The values in this table were calculated, not taken from elsewhere: density and volume per atom for 15 crystals that contain selenium, from MACE-MPA-0 runs in MACE.

| crystal | structure | density (g/cm³) | volume per atom (Å³) |
|---|---|---|---|
| CdPbSe2 | I4/mcm | 7.6 | 26.212 |
| ZnPb3Se4 | Pm-3m | 7.5 | 27.726 |
| ErTlTeSe | R3m | 7.5 | 31.984 |
| GaTlTeSe | P4mm | 7.5 | 26.742 |
| NdSe | rock salt | 6.9 | 26.707 |
| CuSe | NiAs type | 6.9 | 17.197 |
| Cd2SeS | P-6m2 | 6.2 | 22.348 |
| CuGe3TeSe3 | P4/mmm | 6.0 | 22.242 |
| LiErSe2 | R-3m | 6.0 | 22.989 |
| CdSnSeS | P4/mmm | 5.8 | 24.379 |
| Ge4SnTe2Se3 | I4mm | 5.7 | 26.138 |
| Sn4Te2SeS5 | Cm | 4.9 | 27.110 |
| Ga4Te2SeS | Pm | 4.6 | 28.918 |
| Ga2SeS | Pmn2_1 | 4.1 | 25.651 |
| K4ZnSeC | R3m | 2.3 | 32.152 |

- I could not see any clear link between the density and the volume per atom in these results.
- The relation used was simple: density is mean atomic mass over volume per atom, and with u and Å³ as units the factor 1.6605 turns it into g/cm³.
- Of all the crystals in the table, CdPbSe2 came out with the highest density, 7.6 g/cm³, while K4ZnSeC came out with the lowest density, 2.3 g/cm³.